Table: maximum shift of a host atom and defect formation energy for niobium vacancies

For this entry we calculated the maximum shift of a host atom and defect formation energy of 10 niobium vacancies, using SevenNet-0 as implemented in SevenNet 0.13.0.

```
crystal     crystal structure                                      defect  max. shift of a host atom (Å)  defect formation energy (eV)
Ta3Nb4VN8                  Cm  Nb vacancy (site 2 of 4), cell of 31 atoms                           0.14                         2.034
TaNb2Al9                 Immm                Nb vacancy, cell of 35 atoms                           0.18                         1.794
NbMoN2                  P-6m2                Nb vacancy, cell of 47 atoms                           0.25                        -0.312
TaNbC2                 P4/mmm                Nb vacancy, cell of 31 atoms                           0.04                         3.372
Nb3Pt                   Pm-3n                Nb vacancy, cell of 31 atoms                           0.12                         2.123
TaNb6P7                 P-6m2  Nb vacancy (site 2 of 3), cell of 41 atoms                           0.08                         2.331
Ta2NbN3                    P3  Nb vacancy (3-fold site), cell of 35 atoms                           0.16                         1.959
Nb4GaS8                 F-43m                Nb vacancy, cell of 25 atoms                           0.11                         2.925
HfTa2Nb3N6               Amm2  Nb vacancy (site 1 of 3), cell of 23 atoms                           0.12                         0.585
ZrNbCN                 P4/mmm                Nb vacancy, cell of 31 atoms                           0.10                         2.513
```

Where the maximum shift of a host atom is larger, the defect formation energy is usually lower. An exception to watch for is the Nb vacancy in Ta2NbN3. Its maximum shift of a host atom of 0.16 Å is above the 0.12 Å of the Nb vacancy in HfTa2Nb3N6, and still its defect formation energy (1.959 eV) is higher than that of the Nb vacancy in HfTa2Nb3N6 (0.585 eV). Of all the entries, the Nb vacancy in TaNbC2 has the highest defect formation energy, at 3.372 eV, and the Nb vacancy in NbMoN2 has the lowest, at -0.312 eV. Keep in mind that the defects are neutral and that their energies assume atoms are exchanged with the pure elements.